**Table: net spin moment per atom, lattice parameter a and formation energy for crystals of space group Fm-3m that contain oxygen**

I calculated the net spin moment per atom, lattice parameter a and formation energy of 9 crystals of space group Fm-3m that contain oxygen with PBE in the unnamed code. The results are in the table.

\begin{tabular}{lrrr}
\hline
crystal & net moment per atom (μB) & a (Å) & formation energy (eV/atom) \\
\hline
MnHg2ReO6 & 0.400 & 7.9105 & -0.92 \\
Ba2CoMoO6 & 0.300 & 8.1101 & -2.20 \\
La2CoSnO6 & 0.294 & 8.0544 & -2.16 \\
La2TiCoO6 & 0.299 & 7.8669 & -2.74 \\
Ba2FeMoO6 & 0.400 & 8.1272 & -2.29 \\
CaLaRu2O6 & 0.284 & 7.8993 & -1.82 \\
Ca2TiRuO6 & 0.199 & 7.7870 & -2.41 \\
BaCaRu2O6 & 0.367 & 7.9605 & -1.69 \\
Sc2ZrCoO6 & 0.048 & 7.7098 & -2.17 \\
\hline
\end{tabular}

In most cases, the crystal with the larger net spin moment per atom also has the larger lattice parameter a. Not every pair follows the tendency. MnHg2ReO6 has a larger net spin moment per atom than Ba2CoMoO6 (0.400 μB against 0.300 μB), yet its lattice parameter a of 7.9105 Å is smaller than the 8.1101 Å of Ba2CoMoO6. Averaged over the 3 crystals that contain barium, the net spin moment per atom is 0.356 μB, against 0.254 μB for the rest.